The table lists shear modulus, maximum zone-centre phonon frequency without LO shift and volume per atom for 10 crystals of space group Pm, calculated at the SevenNet-l3i5 level with SevenNet. The column of mean atomic mass follows directly from each formula.

```
crystal      shear modulus (GPa)  mean atomic mass (u)  max. phonon at Γ, no LO shift (cm⁻¹)  volume per atom (Å³)
Cu9Ag3Sn4                   17.1                  85.6                                 190.1                 15.72
MgZn7Te8                    17.6                  93.9                                 254.4                 30.29
Ni2Cu3AgSn2                 24.7                  81.7                                 209.9                 14.68
Ni2Pd2SiGe3                 27.0                  72.0                                 348.8                 14.90
In8As3P5                    28.4                  81.1                                 321.1                 27.64
CoNi2AuSi4                  36.7                  60.7                                 401.8                 13.34
Ni3PdSi3Ge                  40.7                  54.9                                 366.4                 13.24
PdIr3Si3Ge                  42.9                 105.0                                 395.7                 14.96
Ca2ZrSnO6                   43.4                  38.6                                 720.0                 14.27
NiPd2RuSi4                  44.6                  60.6                                 393.1                 14.08
```

Crystals with a higher maximum zone-centre phonon frequency without LO shift mostly have a higher shear modulus as well. One departure: CoNi2AuSi4 exceeds NiPd2RuSi4 in maximum zone-centre phonon frequency without LO shift (401.8 cm⁻¹ against 393.1 cm⁻¹), while its shear modulus of 36.7 GPa is lower than the 44.6 GPa of NiPd2RuSi4. The 5 crystals that contain silicon have a mean shear modulus of 38.4 GPa, against 26.2 GPa for the rest. The shear modulus is highest for NiPd2RuSi4, at 44.6 GPa, and lowest for Cu9Ag3Sn4, at 17.1 GPa.